**Computed minimum direct gap and maximum atomic spin moment across crystals of three elements**

This entry collects 6 crystals of three elements. For each one, the minimum direct gap and maximum atomic spin moment were calculated with revPBE, and the runs were done in SIESTA. The crystal structures were relaxed beforehand with PBE, a different method from the one used for the values here.

| crystal | structure | minimum direct gap (eV) | max. spin moment of an atom (μB) |
|---|---|---|---|
| Ga2CoO4 | spinel | 1.0 | 2.6 |
| MnGa2O4 | spinel | 1.1 | 4.5 |
| MnSiN2 | Pna2_1 | 1.9 | 4.1 |
| YCrO3 | R3c | 1.7 | 2.6 |
| YFeO3 | R3c | 1.3 | 3.7 |
| TiFe2O5 | Cmcm | 0.8 | 4.0 |

Within this table, the minimum direct gap and the maximum atomic spin moment look unrelated.